### Calculated effective hole mass, band gap and maximum zone-centre phonon frequency without LO shift of crystals that contain oxygen

Calculations with r2SCAN in the unnamed plane-wave code have given us the effective hole mass, band gap and maximum zone-centre phonon frequency without LO shift of 18 crystals that contain oxygen, which are set out in the table below. The mean atomic mass depends only on the formula, so it is not an outcome of the calculations.

| crystal | hole mass (mₑ) | band gap (eV) | mean atomic mass (u) | max. phonon at Γ, no LO shift (cm⁻¹) |
|---|---|---|---|---|
| Li2SiO3 (Cmc2_1) | 2.399 | 6.066 | 14.99 | 1036.3 |
| YScAl2O6 (P-3m1) | 1.193 | 4.672 | 28.38 | 835.9 |
| YAl2InO6 (Cm) | 1.744 | 3.370 | 35.37 | 817.3 |
| MgTiO3 (C2/m) | 2.245 | 3.269 | 24.03 | 849.3 |
| ZrTi3O8 (P2) | 2.171 | 3.173 | 30.23 | 808.6 |
| NaTi2BiO6 (R3) | 2.428 | 3.091 | 42.37 | 816.8 |
| Ba2TaBiO6 (Fm-3m) | 0.359 | 3.011 | 76.06 | 809.2 |
| SiGe6O8 (F-43m) | 3.426 | 2.795 | 39.46 | 867.6 |
| Mg2GaIn3O8 (R-3m) | 1.366 | 2.671 | 42.20 | 626.6 |
| ZrGeO4 (Pmn2_1) | 1.815 | 2.660 | 37.98 | 810.6 |
| LuTaO4 (P-4m2) | 1.497 | 2.539 | 69.99 | 674.9 |
| CaAlNO (Pmc2_1) | 1.222 | 2.294 | 24.27 | 738.2 |
| Zn6SnO8 (Fm-3m) | 0.845 | 1.736 | 42.60 | 608.1 |
| SrTiAl2O6 (I-42m) | 1.065 | 1.733 | 28.54 | 807.7 |
| InSb2BrO4 (P4/mmm) | 0.768 | 1.375 | 62.78 | 566.8 |
| MgZnSnO3 (P3m1) | 4.008 | 1.314 | 42.73 | 571.7 |
| VAg3O4 (C2/c) | 1.261 | 1.162 | 54.82 | 817.7 |
| TlBiO3 (Pbcm) | 1.337 | 0.484 | 92.27 | 701.7 |

Looking across the table, the maximum zone-centre phonon frequency without LO shift and the band gap mostly move together, so that a higher maximum zone-centre phonon frequency without LO shift usually comes with a larger band gap. The comparison between VAg3O4 and Mg2GaIn3O8 runs the other way. Although the maximum zone-centre phonon frequency without LO shift of VAg3O4 is higher, at 817.7 cm⁻¹ against 626.6 cm⁻¹, its band gap is smaller, at 1.162 eV against 2.671 eV. With a maximum zone-centre phonon frequency without LO shift of 867.6 cm⁻¹ against 817.3 cm⁻¹ for YAl2InO6, SiGe6O8 too has the higher maximum zone-centre phonon frequency without LO shift of its pair, and yet its band gap, at 2.795 eV, is smaller than the 3.370 eV found for YAl2InO6. For the rest of the table the mean maximum zone-centre phonon frequency without LO shift is 783.6 cm⁻¹, whereas for the 3 crystals that contain indium it is 670.2 cm⁻¹.